Films with (001) faces compared by work function and surface energy

For 13 films with (001) faces, the work function and surface energy were calculated with PBE in VASP, and the results are collected below.

| crystal | crystal structure | film | work function (eV) | surface energy (J/m²) |
|---|---|---|---|---|
| ZrTa2C3(001) | Immm | 4.8 Å | 4.3 | 3.8 |
| TaNb2C3(001) | Immm | 14.3 Å | 3.8 | 3.0 |
| Co(001) | fcc | 12.3 Å | 4.6 | 2.5 |
| CoRu(001) | P2/m | 6.4 Å | 5.0 | 2.3 |
| CoSi(001) | P2_13 | 17.7 Å | 4.5 | 1.9 |
| WSiGe(001) | Cmcm | 4.6 Å | 4.8 | 1.8 |
| Cu(001) | fcc | 5.5 Å | 4.6 | 1.4 |
| Al3Ru2(001) | I4/mmm | 7.2 Å | 3.4 | 1.4 |
| NiCu5(001) | P2/m | 6.2 Å | 4.8 | 1.3 |
| Mg2Ag5(001) | C2/m | 19.8 Å | 4.0 | 1.0 |
| Ag2Pd(001) | Immm | 4.3 Å | 4.4 | 1.0 |
| Au2Pd(001) | I4/mmm | 12.1 Å | 5.1 | 1.0 |
| LaP(001) | rock salt | 9.1 Å | 3.7 | 0.6 |

For these crystals, there is no evident connection between the surface energy and the work function.